**Young's moduli across a set of crystals that contain antimony**

Using UPET at the PET-MAD-S 1.6 level, we computed the Young's moduli of 10 crystals that contain antimony. The table collects these results. The mean atomic mass is included for comparison. It is taken from the formula and does not depend on the calculations.

\begin{tabular}{lrr}
\hline
crystal & mean atomic mass (u) & Young's modulus (GPa) \\
\hline
GaIn3Sb4 (Pmm2) & 112.65 & 58 \\
GaIn2Sb2As (Pm) & 102.97 & 62 \\
InB3Sb4 (P-43m) & 79.29 & 113 \\
Al2Ga2Sb3As (R3m) & 79.20 & 80 \\
Al4InSb2As3 (Cm) & 69.10 & 79 \\
AgSbS3 (C2/m) & 65.16 & 19 \\
Ga5SbAsP3 (R3m) & 63.82 & 105 \\
Al3SbAs2 (Cmc2\_1) & 58.76 & 90 \\
Ca4GaSb (R-3m) & 58.63 & 42 \\
Al4SbAsP2 (Cm) & 45.82 & 96 \\
\hline
\end{tabular}

Sorting the crystals by Young's modulus does not bring any order into the mean atomic mass.